# Crystals of space group P-43m: calculated volume per atom, formation energy and density

The values of volume per atom, formation energy and density below were calculated, not measured. They cover 8 crystals of space group P-43m and were obtained with SevenNet-l3i5+D3(BJ) in SevenNet 0.13.0. The mean atomic mass column is derived from the formula alone.

```
crystal   volume per atom (Å³)  formation energy (eV/atom)  density (g/cm³)  mean atomic mass (u)
CdHg3Te4                  35.1                      −0.170              7.2                   153
GaIn3N4                   14.6                      −0.143              6.7                    59
Ga3InN4                   12.5                      −0.418              6.3                    48
Cd3HgTe4                  34.9                      −0.298              6.2                   131
ZnPb3Te4                  41.8                      −0.159              5.9                   150
Zn3PbTe4                  32.1                      −0.277              5.9                   114
MgCd3O4                   15.4                      −1.416              5.7                    53
Mg3CdO4                   13.0                      −2.245              4.0                    31
```

The largest volume per atom belongs to ZnPb3Te4. The smallest belongs to Ga3InN4. The mean atomic mass and the volume per atom tend to rise together.

CdHg3Te4 and ZnPb3Te4 go against the tendency. The mean atomic mass is higher for CdHg3Te4, at 153 u against 150 u. Its volume per atom is still smaller, at 35.1 Å³ against 41.8 Å³. The 4 crystals that contain tellurium have a mean volume per atom of 36.0 Å³. The others average 13.9 Å³.